Calculated maximum zone-centre phonon frequency without LO shift, mean nearest-neighbour distance and elastic constant C13 of crystals of space group I-4

This table contains calculated maximum zone-centre phonon frequency without LO shift, mean nearest-neighbour distance and elastic constant C13 for 12 crystals of space group I-4. Method: SevenNet-0. Code: SevenNet.

\begin{tabular}{lrrr}
\hline
crystal & max. phonon at Γ, no LO shift (cm⁻¹) & mean nearest-neighbour distance (Å) & C13 (GPa) \\
\hline
AlIn4Sb5 & 265.2 & 2.794 & 33 \\
CuAgHgSnTe4 & 156.9 & 2.686 & 36 \\
Mg2SiSnAs4 & 329.6 & 2.487 & 38 \\
Ca2WTeO8 & 832.2 & 1.949 & 39 \\
Al5As4P & 374.8 & 2.432 & 58 \\
Si9Sn & 414.7 & 2.383 & 58 \\
BeMoO4 & 979.5 & 1.653 & 63 \\
Zr2TiNbO8 & 616.7 & 1.964 & 77 \\
Zn4SiGeO8 & 854.9 & 1.793 & 106 \\
Mg2SiSnN4 & 771.1 & 1.901 & 116 \\
Ti2SiGeO8 & 834.2 & 1.778 & 132 \\
Hf2SiGeO8 & 803.7 & 1.798 & 142 \\
\hline
\end{tabular}

A larger mean nearest-neighbour distance mostly goes with a lower elastic constant C13 in these crystals. An exception is Mg2SiSnN4: its mean nearest-neighbour distance is larger than that of BeMoO4 (1.901 Å against 1.653 Å), yet its elastic constant C13 is higher (116 GPa against 63 GPa). Mean elastic constant C13: 127 GPa for the 3 crystals that contain germanium, 58 GPa for the rest. Hf2SiGeO8 has the highest elastic constant C13 in the table, 142 GPa. The lowest is that of AlIn4Sb5, 33 GPa.